### Computed values of distance to the site's neighbours and change in volume per atom: point defects in crystals that contain oxygen

Calculations with PBEsol in the unnamed plane-wave code gave the distance to the site's neighbours and change in volume per atom shown here for 18 point defects in crystals that contain oxygen.

| crystal | crystal structure | defect | mean distance to neighbours (Å) | change in volume (%) |
|---|---|---|---|---|
| ZnGa2O4 | spinel | B-doped, cell of 56 atoms | 1.572 | −1.3 |
| ScZnAlO4 | R3m | Si-doped, cell of 28 atoms | 1.759 | 0.4 |
| KPH2O4 | Fdd2 | Ge-doped, cell of 32 atoms | 1.765 | 4.2 |
| ZrO2 | P4_2/nmc | Mn-doped, cell of 24 atoms | 1.885 | −1.1 |
| Bi2SeO2 | I4/mmm | Ta-doped, cell of 25 atoms | 1.938 | 3.7 |
| InAgO2 | R-3m | Al-doped, cell of 28 atoms | 1.952 | −4.0 |
| TiO2 | Pbcn | 25% Ga | 1.983 | 0.9 |
| TiWO4 | Cm | 16.7% Nb | 2.035 | 1.5 |
| BeO | P4_2/mnm | As-doped, cell of 32 atoms | 2.055 | 7.7 |
| InCuO2 | R-3m | 12.5% S | 2.119 | 3.2 |
| Ag2O3 | Fdd2 | 12.5% In | 2.158 | 0.9 |
| Sc2O3 | C2/m | Cd-doped, cell of 45 atoms | 2.257 | 1.3 |
| GaInO3 | Cm | Hg-doped, cell of 30 atoms | 2.271 | 0.9 |
| CaWO4 | I4_1/a | 25% Mg | 2.326 | −4.0 |
| SrSnO3 | Imma | 2.78% S | 2.363 | 2.1 |
| Mg2CdO3 | P-3m1 | P-doped, cell of 24 atoms | 2.426 | 6.6 |
| Sr2Ti2Sb2OF2 | I4/mmm | S-doped, cell of 36 atoms | 2.605 | −1.6 |
| Zr5Ga3O | P6_3/mcm | Sn-doped, cell of 36 atoms | 2.773 | 0.6 |

In this set, the change in volume per atom shows no clear dependence on the distance to the site's neighbours.